Computed maximum shift of a host atom and outward shift of the neighbours of point defects in crystals that contain titanium

Each row of the table is one of 15 point defects in crystals that contain titanium, and the columns give the maximum shift of a host atom and outward shift of the neighbours. All values come from calculations with PET-OMat-S, run in UPET.

| crystal | crystal structure | defect | max. shift of a host atom (Å) | mean outward shift of neighbours (Å) |
|---|---|---|---|---|
| TiTaNb2C4 | P2/m | Ti-on-Ta antisite, cell of 32 atoms | 0.0 | -0.012 |
| Ti2CN | P4/mmm | N-on-C antisite, cell of 32 atoms | 0.0 | 0.015 |
| TiAl10Mo | P312 | Ti-on-Al antisite (site 4 of 5), cell of 36 atoms | 0.0 | 0.004 |
| TiNbSi4 | Amm2 | Nb-on-Ti antisite, cell of 30 atoms | 0.0 | 0.030 |
| Ti4Cr2CN | P-3m1 | C vacancy, cell of 31 atoms | 0.1 | 0.068 |
| TiNb3Al2C2 | P3m1 | Nb vacancy (site 2 of 3), cell of 31 atoms | 0.1 | 0.038 |
| Ti2AuPt | P4/mmm | Pt-on-Ti antisite, cell of 32 atoms | 0.1 | 0.000 |
| TiPt8 | I4/mmm | Ti-on-Pt antisite (next to 11 Pt and 1 Ti), cell of 27 atoms | 0.1 | -0.035 |
| HfTi2Si3C6 | P31m | Hf-on-Ti antisite, cell of 36 atoms | 0.1 | 0.095 |
| TiTa2Nb2C5 | Cm | C vacancy (site 1 of 5), cell of 29 atoms | 0.1 | 0.099 |
| ZrHfTi2N4 | Pmmm | Hf vacancy, cell of 31 atoms | 0.1 | 0.032 |
| Ti2TaNbRu4 | P4/mmm | Ru-on-Ta antisite, cell of 32 atoms | 0.2 | 0.091 |
| Ti3Nb2CN4 | Cm | N vacancy (site 3 of 4), cell of 29 atoms | 0.2 | 0.089 |
| TiSi5C6 | P3m1 | Si-on-C antisite (site 4 of 6), cell of 48 atoms | 0.3 | 0.251 |
| ZrTiO4 | Pnc2 | Ti vacancy, cell of 23 atoms | 0.6 | 0.403 |

The maximum shift of a host atom and the outward shift of the neighbours tend to go together in this table: a larger maximum shift of a host atom usually comes with a larger outward shift of the neighbours. The Ti-on-Pt antisite in TiPt8 and the Nb-on-Ti antisite in TiNbSi4 go against this tendency. The maximum shift of a host atom of the Ti-on-Pt antisite in TiPt8 (0.1 Å) is larger than that of the Nb-on-Ti antisite in TiNbSi4 (0.0 Å), yet its outward shift of the neighbours (-0.035 Å) is smaller than the outward shift of the neighbours of the Nb-on-Ti antisite in TiNbSi4 (0.030 Å). A further exception is the N vacancy in Ti3Nb2CN4 compared with the C vacancy in TiTa2Nb2C5: the N vacancy in Ti3Nb2CN4 has the larger maximum shift of a host atom (0.2 Å against 0.1 Å), yet its outward shift of the neighbours of 0.089 Å is smaller than the 0.099 Å found for the C vacancy in TiTa2Nb2C5. The outward shift of the neighbours ranges from -0.035 Å for the Ti-on-Pt antisite in TiPt8 to 0.403 Å for the Ti vacancy in ZrTiO4.